Films that contain lithium compared by mean nearest-neighbour distance, ionisation energy and surface energy

We calculated the mean nearest-neighbour distance, ionisation energy and surface energy of 17 films that contain lithium with PBEsol, using the unnamed code, and list them in the table.

| crystal | crystal structure | film | mean nearest-neighbour distance (Å) | ionisation energy (eV) | surface energy (J/m²) |
|---|---|---|---|---|---|
| Li2VAlO4(100) | Pmmn | 6.0 Å | 1.84 | 2.6 | 0.73 |
| LiAgCl2(10-10) | R-3m | 6.4 Å | 2.37 | 5.9 | 0.28 |
| NaLiAl2Se4(110) | C222_1 | 13.2 Å | 2.42 | 5.5 | 0.30 |
| Na3LiAgBr2Cl3(100) | Imm2 | 6.0 Å | 2.66 | 4.9 | 0.35 |
| Li5NCl2(11-20) | R-3m | 7.2 Å | 2.08 | 3.5 | 0.50 |
| LiTa2AgTe6(010) | C2/m | 3.7 Å | 2.72 | 5.4 | 0.53 |
| Li3PS4(100) | I-42m | 8.3 Å | 2.15 | 5.8 | 0.52 |
| Li2O(311) | antifluorite | 13.8 Å | 1.89 | 4.2 | 1.55 |
| Li3AlGa2Se3S3(010) | Cm | 5.5 Å | 2.35 | 5.0 | 0.51 |
| Li2NbBiO6(11-20) | R-3 | 10.4 Å | 1.95 | 7.2 | 1.01 |
| LiBr(001) | rock salt | 16.2 Å | 2.65 | 6.6 | 0.15 |
| Li2TaNbO6(11-20) | R-3 | 5.2 Å | 1.86 | 6.9 | 0.94 |
| Li2SO4(100) | P2_1/c | 8.1 Å | 1.61 | 7.2 | 0.29 |
| Li2ScInO4(100) | I-4m2 | 4.2 Å | 2.09 | 5.4 | 0.84 |
| LiCu2F5(001) | Cmcm | 4.9 Å | 1.87 | 7.4 | 0.45 |
| LiCuBrCl(11-20) | P3m1 | 9.7 Å | 2.30 | 5.2 | 0.10 |
| Li2MgZrO4(100) | I-4m2 | 10.5 Å | 2.06 | 5.3 | 0.97 |

Knowing the surface energy of one of these crystals tells us little about its ionisation energy.